Below, 17 crystals that contain calcium are compared by their mean nearest-neighbour distance and formation energy, each calculated with PBE as implemented in VASP 6.6.1.

```
crystal               mean nearest-neighbour distance (Å)  formation energy (eV/atom)
Ca4ZnBi (P4mm)                                      3.212                       -0.41
RbCaYTe3 (Cmcm)                                     3.131                       -1.32
CaLiAlCu (F-43m)                                    2.903                       -0.02
CaAl2 (P6/mmm)                                      2.858                       -0.26
CaLiZr2Pt12 (I4/mmm)                                2.815                       -0.77
CaPt5 (P6/mmm)                                      2.766                       -0.53
SrCaCu2Se4 (P4/mmm)                                 2.640                       -0.94
Ca9Ge2SnO3 (P-3m1)                                  2.582                       -1.59
Ca2PbH6 (P-3m1)                                     2.360                       -0.19
CaPbO2 (Pmma)                                       2.334                       -1.92
Ca3MgF8 (Cmmm)                                      2.269                       -3.77
Ba2CaSn3O9 (P4/mmm)                                 2.232                       -2.14
CaEuHfTiO6 (F-43m)                                  2.144                       -3.20
CaRu2PbO6 (P4/mmm)                                  2.130                       -1.32
Ca2TiNbO6 (P4/mmm)                                  2.110                       -2.96
BaCaRu2O6 (Imm2)                                    2.107                       -1.75
SrCaZr2Nb4O16 (C2)                                  1.954                       -2.98
```

At one end of the range sits CaLiAlCu, with a formation energy of -0.02 eV/atom. At the other end is Ca3MgF8, with -3.77 eV/atom. Broadly, crystals with a higher formation energy also tend to have a larger mean nearest-neighbour distance. Not every crystal follows this pattern. Compare Ca2PbH6 and RbCaYTe3, whose formation energy values are -0.19 eV/atom and -1.32 eV/atom, respectively. Although the formation energy of Ca2PbH6 is higher, its mean nearest-neighbour distance (2.360 Å) is smaller than that of RbCaYTe3 (3.131 Å). BaCaRu2O6 and Ca3MgF8 also go against the tendency. With -1.75 eV/atom, BaCaRu2O6 has the higher formation energy of the two (Ca3MgF8: -3.77 eV/atom), but its mean nearest-neighbour distance of 2.107 Å is smaller than the 2.269 Å found for Ca3MgF8.